Calculated electron affinity, band gap and ionisation energy for films that contain antimony

Using VASP and the HSEsol method, we computed the electron affinity, band gap and ionisation energy for 7 films that contain antimony, and the table gathers them in one place. The atomic positions and cell shapes come from an earlier relaxation with r2SCAN, a different method from the one used for the values themselves.

| crystal | crystal structure | film | electron affinity (eV) | band gap (eV) | ionisation energy (eV) |
|---|---|---|---|---|---|
| GaIn2Sb3(010) | Imm2 | 20.3 Å | 4.12 | 0.74 | 4.9 |
| In3SbAsP(100) | Imm2 | 8.9 Å | 3.90 | 1.25 | 5.1 |
| B3SbAs2(010) | Imm2 | 10.5 Å | 4.51 | 0.67 | 5.2 |
| ZnSnSb2(110) | I-42d | 4.4 Å | 4.23 | 1.01 | 5.2 |
| InCdSbS(11-20) | R3m | 8.8 Å | 3.76 | 1.76 | 5.5 |
| Ga2In2SbAs3(010) | Cm | 4.2 Å | 3.49 | 2.10 | 5.6 |
| RbSbF6(11-20) | R-3 | 7.7 Å | 3.79 | 7.73 | 11.5 |

As a rule of thumb, the band gap runs against the electron affinity here. A crystal whose electron affinity is larger mostly has a band gap that is smaller. Compare ZnSnSb2(110) and GaIn2Sb3(010): the electron affinity is larger for ZnSnSb2(110) (4.23 eV, against 4.12 eV), while the band gap is larger (1.01 eV, against 0.74 eV). If we separate the 4 crystals that contain indium from the rest, the mean electron affinity comes to 3.82 eV for that group and 4.18 eV for the others. The electron affinity ranges from 3.49 eV for Ga2In2SbAs3(010) up to 4.51 eV for B3SbAs2(010). The crystals InCdSbS(11-20) and RbSbF6(11-20) have nearly the same electron affinity, 3.76 eV and 3.79 eV, yet their band gap differs clearly: 1.76 eV against 7.73 eV.